Record of density of states near the Fermi level and defect formation energy for point defects in crystals that contain cobalt

This entry records the density of states near the Fermi level and defect formation energy of 13 point defects in crystals that contain cobalt. The values came from PBEsol calculations run in the unnamed plane-wave code.

```
crystal      crystal structure                                                                                      defect  DOS within 0.4 eV of the Fermi level (states/eV per atom)  defect formation energy (eV)
CoNiIrSi6                 Imm2                                                         Co-on-Ir antisite, cell of 36 atoms                                                       0.26                          0.03
TaCo3Ni3Mo                Amm2                                           Ta-on-Co antisite (site 1 of 2), cell of 32 atoms                                                       0.82                          1.46
CoNiSi2                 Pmn2_1                Si-on-Co antisite, −1.5% biaxial strain in the (100) plane, cell of 32 atoms                                                       0.31                          2.18
Al4CoIr2                  R-3m                                                           Al interstitial, cell of 29 atoms                                                       0.44                         −0.31
CoSi2                 fluorite                                                                Si vacancy, cell of 23 atoms                                                       0.44                          1.98
CoNi2S4                 spinel                                                           Co interstitial, cell of 29 atoms                                                       0.52                          0.14
HfCo2              cubic Laves                                                            H interstitial, cell of 25 atoms                                                       1.22                          0.11
TiNbCo4                  F-43m                                                                Ti vacancy, cell of 23 atoms                                                       1.42                          2.93
Zr2TaCo2Si3             Cmc2_1                                                  Si vacancy (site 3 of 3), cell of 47 atoms                                                       0.70                          4.43
Al4CoNiPt2                Amm2  Co-on-Al antisite (site 1 of 2), +1.5% biaxial strain in the (001) plane, cell of 32 atoms                                                       0.57                          1.71
TaNbCo6                  P-6m2                                                            O interstitial, cell of 25 atoms                                                       1.02                         −1.02
VCo4Ni3Si4                  Pm                                           Si-on-Ni antisite (site 3 of 3), cell of 24 atoms                                                       0.75                          0.33
Al5Co2Ni3                 Cmmm                                 Ni-on-Al antisite (next to 6 Co and 2 Ni), cell of 40 atoms                                                       0.56                          1.45
```

The highest defect formation energy in the table was found for the Si vacancy in Zr2TaCo2Si3, at 4.43 eV. The lowest defect formation energy was that of the O interstitial in TaNbCo6, at −1.02 eV. No clear tendency linked the density of states near the Fermi level to the defect formation energy among these crystals. Energies of the neutral defects were referenced to the pure elements, with which atoms were exchanged.